Crystals of space group C2 that contain oxygen compared by band gap and lattice parameter c

The following table collects calculated band gap and lattice parameter c for 9 crystals of space group C2 that contain oxygen. We obtain them with vdW-DF-C09 in SIESTA 5.4.2.

```
crystal     band gap (eV)   c (Å)
MgGe2SnO7             2.2  4.9334
Si2CO6                6.1  5.0507
LiAlAs2O7             2.9  4.6659
TiGe4SnO12            2.6  5.5774
ZnGe2SnO7             1.8  4.9576
LiScAs2O7             3.2  4.8600
LiGaAs2O7             2.4  4.7384
LiFeAs2O7             0.5  4.7702
CdGe2SnO7             1.5  4.9003
```

The smallest band gap belongs to LiFeAs2O7 (0.5 eV), the largest band gap to Si2CO6 (6.1 eV). In this table, the lattice parameter c and the band gap show no clear relation.